Each row holds one of 19 crystals of space group Amm2 that contain phosphorus. The columns give mean nearest-neighbour distance, bulk modulus and Debye temperature. The values come from calculations with MACE-MPA-0 in MACE.

\begin{tabular}{lrrr}
\hline
crystal & mean nearest-neighbour distance (Å) & bulk modulus (GPa) & elastic Debye temperature (K) \\
\hline
Ga2In2Sb3P & 2.61 & 47.63 & 214.2 \\
Al4SbP3 & 2.41 & 84.05 & 420.9 \\
TaNbMo2P4 & 2.46 & 219.78 & 531.1 \\
GaIn3P4 & 2.49 & 69.35 & 299.5 \\
Ga2In2SbP3 & 2.50 & 62.12 & 273.6 \\
ScZr2Ru3P3 & 2.55 & 220.80 & 464.4 \\
AlGa3Sb2P2 & 2.47 & 63.02 & 304.9 \\
Al2Ga2Sb3P & 2.53 & 53.89 & 272.3 \\
GaIn3Sb3P & 2.70 & 44.30 & 200.0 \\
GaIn3Sb2P2 & 2.60 & 50.16 & 220.9 \\
Ba2Na3SrP3 & 3.07 & 37.29 & 281.2 \\
GaIn3As3P & 2.54 & 58.17 & 241.6 \\
Al3BP3N & 1.98 & 100.55 & 566.9 \\
GePN3 & 1.70 & 172.87 & 739.6 \\
GaIn3SbP3 & 2.52 & 62.14 & 261.8 \\
Sc2ZrRu3P3 & 2.54 & 202.51 & 470.4 \\
Al4AsP3 & 2.39 & 94.58 & 476.7 \\
Al4P3N & 2.16 & 98.06 & 535.5 \\
In4Sb3P & 2.72 & 44.14 & 190.0 \\
\hline
\end{tabular}

The Debye temperature ranges from 190.0 K for In4Sb3P to 739.6 K for GePN3. Where the Debye temperature is higher, the bulk modulus is usually higher too. Compare Ba2Na3SrP3 with GaIn3Sb2P2. The Debye temperature of Ba2Na3SrP3 is higher: 281.2 K against 220.9 K. The bulk modulus of Ba2Na3SrP3 is lower: 37.29 GPa against 50.16 GPa.